This report covers 8 crystals of space group Cm. Their minimum direct gaps were obtained from r2SCAN+rVV10 calculations carried out in VASP and are given in the following table. The structures used here were relaxed beforehand with PBEsol. Unlike the other columns, the mean atomic mass was not calculated but derived from the formula.

| crystal | mean atomic mass (u) | minimum direct gap (eV) |
|---|---|---|
| Al3Ga2InP6 | 43 | 2.13 |
| Ga3InO6 | 42 | 2.42 |
| In2SiGeO7 | 40 | 3.14 |
| Ga3AlN4 | 37 | 2.84 |
| MgZn2O3 | 34 | 1.78 |
| Ga2SiGeO7 | 32 | 3.83 |
| Al2SiGeO7 | 24 | 4.41 |
| AlGaB2N4 | 22 | 4.41 |

For the series Al2SiGeO7 4.41 eV, Ga2SiGeO7 3.83 eV, In2SiGeO7 3.14 eV, which changes one element down a group, the minimum direct gap diminishes at each step without interruption. A higher mean atomic mass is, for the most part, accompanied by a smaller minimum direct gap.

The comparison of Ga3InO6 with MgZn2O3 runs against this tendency. Although the mean atomic mass of Ga3InO6 is higher, at 42 u compared with 34 u, its minimum direct gap of 2.42 eV is larger than the 1.78 eV of MgZn2O3. A distinction can be drawn between the 3 crystals that contain germanium, with a mean minimum direct gap of 3.79 eV, and the rest, with 2.72 eV.